The table below gives calculated formation energy and minimum direct gap for 7 crystals that contain lead, obtained with PBE as implemented in Quantum ESPRESSO. Mean atomic masses are included for reference and are derived from the formulae, not from the calculations.

```
crystal     structure  formation energy (eV/atom)  mean atomic mass (u)  minimum direct gap (eV)
HfPbO3           P4mm                      -2.507                    87                      2.7
CsPbIF2          Pmmm                      -2.052                   101                      3.1
PbIBr          P4/nmm                      -0.831                   138                      1.8
Mg2Pb4SeS5       P3m1                      -0.689                    93                      1.7
Pb3Se2S         P-3m1                      -0.564                   135                      0.4
GePb2SeS2        P3m1                      -0.425                   105                      0.5
ScTaPd2Pb2        R3m                      -0.280                   142                      1.0
```

In most cases, the entries with a larger minimum direct gap are those with a lower formation energy. ScTaPd2Pb2 and Pb3Se2S go against this tendency. The minimum direct gap of ScTaPd2Pb2 is larger (1.0 eV compared with 0.4 eV), but its formation energy, at -0.280 eV/atom, is higher than the -0.564 eV/atom of Pb3Se2S. The mean minimum direct gap is 0.9 eV for the 3 crystals that contain sulfur and 2.1 eV for those that do not. Across the set, minimum direct gap ranges from 0.4 eV for Pb3Se2S to 3.1 eV for CsPbIF2.